## Calculated minimum direct gap and mean nearest-neighbour distance of crystals that contain yttrium

This table gives the minimum direct gap and mean nearest-neighbour distance of 17 crystals that contain yttrium as calculated with PBEsol in VASP.

| crystal | minimum direct gap (eV) | mean nearest-neighbour distance (Å) |
|---|---|---|
| Y2TeSe2 (I-4m2) | 0.6 | 2.785 |
| LaYAl2Se6 (R32) | 0.7 | 2.588 |
| YAlP2 (P3m1) | 1.5 | 2.447 |
| Y6ScGaN8 (C2/m) | 0.5 | 2.336 |
| YZnPO (R-3m) | 1.3 | 2.295 |
| Y3Sc3AlN7 (Cm) | 0.8 | 2.204 |
| KYSn2O6 (P4/mmm) | 2.2 | 2.169 |
| YGa4N5 (R-3m) | 0.7 | 2.164 |
| YAl2N3 (P-3m1) | 1.3 | 2.138 |
| YH3 (ReO3 type) | 2.6 | 2.108 |
| La2YAlO6 (Fm-3m) | 2.9 | 2.083 |
| Sr2YTaO6 (Amm2) | 2.3 | 2.083 |
| YAlO3 (Pnma) | 5.7 | 1.970 |
| YAlGa2N4 (P3m1) | 2.0 | 1.961 |
| YMgGaO4 (I4mm) | 3.4 | 1.930 |
| YAl7N8 (P3m1) | 2.6 | 1.916 |
| YNbSi2O8 (I-4) | 2.8 | 1.740 |

- In most pairs of crystals, the one with the larger mean nearest-neighbour distance has the smaller minimum direct gap.
- The mean nearest-neighbour distance of YAlP2 is larger than that of YGa4N5, 2.447 Å compared with 2.164 Å, and still its minimum direct gap is larger: 1.5 eV for YAlP2, 0.7 eV for YGa4N5.
- Close agreement in mean nearest-neighbour distance between YAlO3 and YAlGa2N4, at 1.970 Å and 1.961 Å, is not matched in minimum direct gap, which comes to 5.7 eV and 2.0 eV respectively.
- No crystal here exceeds Y2TeSe2 in mean nearest-neighbour distance, which reaches 2.785 Å, and none falls below YNbSi2O8, which comes to 1.740 Å.